Calculated band gaps for crystals that contain hafnium

This table holds calculated band gaps for 12 crystals that contain hafnium. The calculations used r2SCAN+rVV10 and were run in the unnamed plane-wave code. The mean atomic mass is fixed by the formula of each crystal, so it is not an output of the calculations.

```
crystal  structure  mean atomic mass (u)  band gap (eV)
HfSiO4    I4_1/amd                    45           6.02
HfO2        Pca2_1                    70           4.94
HfO2        P6_3mc                    70           4.85
HfO2          Pbca                    70           4.85
HfO2      P4_2/mnm                    70           4.53
HfO2      fluorite                    70           4.28
Hf2N2O      P2_1/m                    80           1.54
HfS3        P2_1/m                    69           1.42
SrHfN2        R-3m                    74           0.59
HfTeS         P3m1                   113           0.04
HfSi          Pnma                   103           0.00
Hf2Ge       I4/mcm                   143           0.00
```

Where the band gap is larger, the mean atomic mass is mostly lower. Against this trend, HfO2 (Pca2_1) has a mean atomic mass of 70 u, which is higher than the 69 u of HfS3, although its band gap of 4.94 eV is larger than the 1.42 eV of HfS3. For the crystals that contain oxygen, 7 in all, the mean band gap comes to 4.43 eV, against 0.41 eV for the remaining ones.